Computed density and volume per atom for a set of crystals that contain indium

Listed below are 6 crystals that contain indium together with their density and volume per atom, as calculated with PBE in the unnamed plane-wave code. It should be kept in mind that the mean atomic mass follows from the formula alone and is not a computed result.

```json
[
  {"crystal": "InCuO (P4/nmm)", "density (g/cm³)": 7.059, "mean atomic mass (u)": 64.79, "volume per atom (Å³)": 15.2},
  {"crystal": "In3F (Cu3Au type)", "density (g/cm³)": 6.429, "mean atomic mass (u)": 90.86, "volume per atom (Å³)": 23.5},
  {"crystal": "InAs (rock salt)", "density (g/cm³)": 6.628, "mean atomic mass (u)": 94.87, "volume per atom (Å³)": 23.8},
  {"crystal": "In4Ru (I4/mmm)", "density (g/cm³)": 7.114, "mean atomic mass (u)": 112.07, "volume per atom (Å³)": 26.2},
  {"crystal": "InTe3 (P6_3/mmc)", "density (g/cm³)": 6.850, "mean atomic mass (u)": 124.40, "volume per atom (Å³)": 30.2},
  {"crystal": "In3Cu (ReO3 type)", "density (g/cm³)": 5.097, "mean atomic mass (u)": 102.00, "volume per atom (Å³)": 33.2}
]
```

There is a general tendency for the mean atomic mass to be higher where the volume per atom is larger. A counterexample is provided by In3Cu and In4Ru. With a volume per atom of 33.2 Å³, In3Cu lies above In4Ru at 26.2 Å³, but its mean atomic mass, at 102.00 u, is lower than the 112.07 u found for In4Ru. One should expect the volumes from PBE to be slightly larger than measured ones. The densities are then slightly too low.